A computational survey of band gap, ionisation energy, surface energy and electron affinity in films with (010) faces

The table lists the band gap, ionisation energy, surface energy and electron affinity of 13 films with (010) faces, calculated at the r2SCAN level with VASP.

```
crystal,crystal structure,film,band gap (eV),ionisation energy (eV),surface energy (J/m²),electron affinity (eV)
HfSnO4(010),Pnc2,9.8 Å,2.94,7.935,2.2,5.0
IrAs2(010),P2_1/c,6.1 Å,0.56,5.149,1.4,4.6
Sc4InN5(010),Immm,6.8 Å,1.10,3.922,1.3,2.8
Li5AlO4(010),Pmmn,6.4 Å,3.60,4.995,1.1,1.4
YSc2AlInN5(010),Imm2,6.9 Å,1.33,3.914,1.0,2.6
HgP4(010),P2_1/c,10.4 Å,0.68,5.105,0.7,4.4
Al2GaInSbAs3(010),Cm,6.2 Å,0.58,5.303,0.7,4.7
GaIn2AsP2(010),Cc,12.3 Å,1.38,5.381,0.7,4.0
Al4SbAs3(010),Cm,4.1 Å,2.15,5.777,0.6,3.6
MgV2O6(010),C2/m,5.2 Å,2.93,8.020,0.5,5.1
GaIn4Sb3As2(010),Cm,4.4 Å,1.47,5.123,0.4,3.7
Cu2SiSeS2(010),Imm2,11.0 Å,0.63,4.636,0.4,4.0
Zn5Te4Se(010),Cm,4.2 Å,2.88,5.695,0.3,2.8
```

No consistent trend connects the surface energy with the ionisation energy in the present data. Among the crystals considered, HfSnO4(010) has the highest surface energy (2.2 J/m²), while Zn5Te4Se(010) has the lowest (0.3 J/m²). Averaged over the 3 crystals that contain oxygen, the surface energy is 1.3 J/m². The other crystals average 0.8 J/m².